For 10 crystals of four elements, the mean nearest-neighbour distance and band gap were calculated with PBE+D3(BJ) using Quantum ESPRESSO, and the results are collected in the following table. No calculation is needed for the mean atomic mass, which is given by the formula.

| crystal | structure | mean nearest-neighbour distance (Å) | mean atomic mass (u) | band gap (eV) |
|---|---|---|---|---|
| NaSbBr2Cl2 | Pm | 2.729 | 62.6 | 1.803 |
| GaTlTeSe | P-6m2 | 2.687 | 120.2 | 0.000 |
| CaBiS2F | P4/nmm | 2.510 | 66.4 | 0.803 |
| AlInAsP | Pmm2 | 2.448 | 61.9 | 1.065 |
| ZnAg2PbS4 | I-42m | 2.409 | 77.1 | 0.000 |
| CdSiSbN | P3m1 | 2.074 | 69.1 | 0.000 |
| Al3B3P2N4 | P3m1 | 1.804 | 19.3 | 0.000 |
| ZnCdP2O6 | R3 | 1.682 | 33.6 | 1.537 |
| Al2B4PN5 | P3m1 | 1.678 | 16.5 | 0.000 |
| InB3PN3 | Pmm2 | 1.584 | 27.5 | 0.178 |

Where the mean atomic mass is higher, the mean nearest-neighbour distance is mostly larger too. Against this trend, ZnAg2PbS4 has a higher mean atomic mass than NaSbBr2Cl2 (77.1 u and 62.6 u), but a mean nearest-neighbour distance that is smaller, 2.409 Å as opposed to 2.729 Å. NaSbBr2Cl2 has the largest mean nearest-neighbour distance in the table, 2.729 Å, and InB3PN3 the smallest mean nearest-neighbour distance, 1.584 Å.

Band gaps calculated with PBE+D3(BJ) are usually smaller than measured ones.